Below are 8 crystals of four elements. For each one, the table shows the refractive index and formation energy that come out of our PBEsol calculations in VASP 6.6.1.

| crystal | structure | long-wavelength refractive index | formation energy (eV/atom) |
|---|---|---|---|
| KLaC2O6 | C2/m | 1.683 | −2.2302 |
| Na2AlGaO4 | C2/m | 1.808 | −2.2664 |
| ScAl2GaO6 | Imm2 | 2.069 | −2.8648 |
| Ba3SrNb2O9 | P-3m1 | 2.140 | −3.0012 |
| K2NbSbO6 | Fm-3m | 2.202 | −2.1680 |
| Sr2HfTiO6 | Pmm2 | 2.241 | −3.3646 |
| ScGa2Cu3O6 | C2/m | 2.460 | −1.7227 |
| TaNbBi2O8 | P2 | 2.583 | −2.2679 |

Of all these crystals, Sr2HfTiO6 shows the lowest formation energy at −3.3646 eV/atom, while ScGa2Cu3O6 reaches −1.7227 eV/atom, the highest formation energy here. In this table, refractive index and formation energy don't track each other in any clear way.